### Calculated density of states near the Fermi level and work function for films that contain antimony

The density of states near the Fermi level and work function of 9 films that contain antimony were computed in the unnamed code at the HSE06 level and are listed here. The crystal structures were relaxed beforehand with PBEsol.

```
crystal             crystal structure                     film  DOS within 0.2 eV of the Fermi level (states/eV per atom)  work function (eV)
YScSb(101)                          –    7 Å, Y at the surface                                                       1.01                3.09
LuScSb(101)                         –   7 Å, Lu at the surface                                                       0.95                3.29
BaZnPdSb2(110)                 P4/nmm                    9.5 Å                                                       0.27                3.55
Hf2Ge2BiSb(100)                     –   8 Å, Bi at the surface                                                       0.44                4.02
ScCuSb(101)                         –   7 Å, Cu at the surface                                                       0.24                4.16
InAu3BiSb(100)                 P2_1/m                   14.8 Å                                                       0.34                4.17
Hf2Ge2SbAs(100)                     –   8 Å, As at the surface                                                       0.40                4.23
Ti10Ta5Bi3Sb2(110)                  –  12 Å, Sb at the surface                                                       0.53                4.27
Hf2Ge2SbP(100)                      –    8 Å, P at the surface                                                       0.45                4.30
```

The density of states near the Fermi level does not follow the work function in any clear way here. A mean work function of 3.51 eV holds for the 3 crystals that contain scandium. The remaining ones average 4.09 eV.